Data on films that contain aluminium: minimum direct gap, electron affinity and ionisation energy

Listed here are 11 films that contain aluminium with their minimum direct gap, electron affinity and ionisation energy. All values were calculated with PBEsol+D3 in SIESTA 5.4.2. All calculations use structures relaxed beforehand with PBE.

```
crystal,crystal structure,film,minimum direct gap (eV),electron affinity (eV),ionisation energy (eV)
Al2O3(100),C2/m,11.6 Å,4.24,2.923,7.060
LaAlO3(100),I4/mcm,8.1 Å,3.78,2.383,6.114
AlN(110),zinc blende,7.8 Å,2.51,3.237,5.518
AlGaO3(11-20),R3c,9.9 Å,2.07,5.010,7.077
AlInAsP(11-20),R3m,4.1 Å,1.99,3.530,5.497
AlIn2As2P(11-20),P3m1,4.2 Å,1.92,3.539,5.386
AlSb(110),zinc blende,13.2 Å,1.24,4.045,4.713
InAlN2(11-20),P3m1,6.7 Å,1.18,4.226,5.408
AlIn2P3(11-20),P3m1,6.2 Å,0.73,4.679,5.378
AlGa2SbAs2(010),Cm,6.3 Å,0.59,4.708,4.919
AlAs(110),zinc blende,6.1 Å,0.51,5.023,5.288
```

- On the whole, the minimum direct gap follows the ionisation energy, with a higher ionisation energy usually accompanied by a larger minimum direct gap.
- One case against the tendency: AlGaO3(11-20), with a higher ionisation energy than LaAlO3(100) (7.077 eV against 6.114 eV), has a minimum direct gap of 2.07 eV, which is smaller than the 3.78 eV of LaAlO3(100).
- At 4.24 eV, the minimum direct gap of Al2O3(100) is the largest in the table, while AlAs(110) has the smallest, 0.51 eV.